# Elastic constant C33, entropy at 298 K and lattice thermal conductivity at 300 K across crystals that contain gallium

We calculate the elastic constant C33, entropy at 298 K and lattice thermal conductivity at 300 K of 8 crystals that contain gallium with PBEsol in VASP and collect the values in the table below.

| crystal | structure | C33 (GPa) | entropy at 298 K (J/(K·mol of atoms)) | lattice thermal conductivity at 300 K (W/(m K)) |
|---|---|---|---|---|
| Al2GaN3 | P3m1 | 424 | 12 | 130.73 |
| Al2GaN3 | I4/mmm | 410 | 13 | 27.33 |
| GaBPN | P3m1 | 441 | 14 | 137.22 |
| AlGa2N3 | P3m1 | 407 | 14 | 128.18 |
| GaInN2 | R-3m | 414 | 22 | 4.94 |
| Ga2AsP | P-4m2 | 121 | 30 | 38.01 |
| Ga2SbP | P-4m2 | 103 | 33 | 23.60 |
| GaInAs2 | P-4m2 | 93 | 36 | 17.68 |

In most pairs of crystals, the one with the higher elastic constant C33 has the lower entropy at 298 K. GaBPN and Al2GaN3 (I4/mmm) go against this tendency: GaBPN has the higher elastic constant C33 (441 GPa against 410 GPa), yet its entropy at 298 K is higher (14 J/(K·mol of atoms) against 13 J/(K·mol of atoms)). Of the crystals, 5 contain nitrogen. Their mean elastic constant C33 is 419 GPa, compared with 106 GPa for the rest.